This table covers 14 single layers. For each crystal it gives the band gap and effective electron mass. The values come from calculations with LDA in FLEUR. The structures used here come from an earlier relaxation with r2SCAN.

| crystal | band gap (eV) | electron mass (mₑ) |
|---|---|---|
| GaSe | 1.808 | 0.143 |
| InSe | 1.360 | 0.164 |
| GaTe | 1.411 | 0.273 |
| PbO | 2.429 | 0.341 |
| MgBr2 | 4.126 | 0.389 |
| HfS2 | 1.168 | 0.418 |
| HgI2 | 1.740 | 0.428 |
| CdCl2 | 3.717 | 0.444 |
| AlSe | 1.886 | 0.454 |
| CdI2 | 2.317 | 0.467 |
| ZrS2 | 1.128 | 0.502 |
| HgBr2 | 1.984 | 0.523 |
| CdF2 | 3.704 | 0.547 |
| HgCl2 | 2.316 | 0.635 |

For these crystals, knowing the band gap does not help to guess the effective electron mass. The largest effective electron mass in the table belongs to HgCl2, at 0.635 mₑ. The smallest belongs to GaSe, at 0.143 mₑ. Averaged over the 3 crystals that contain selenium, the effective electron mass is 0.254 mₑ. Averaged over the others, it is 0.452 mₑ.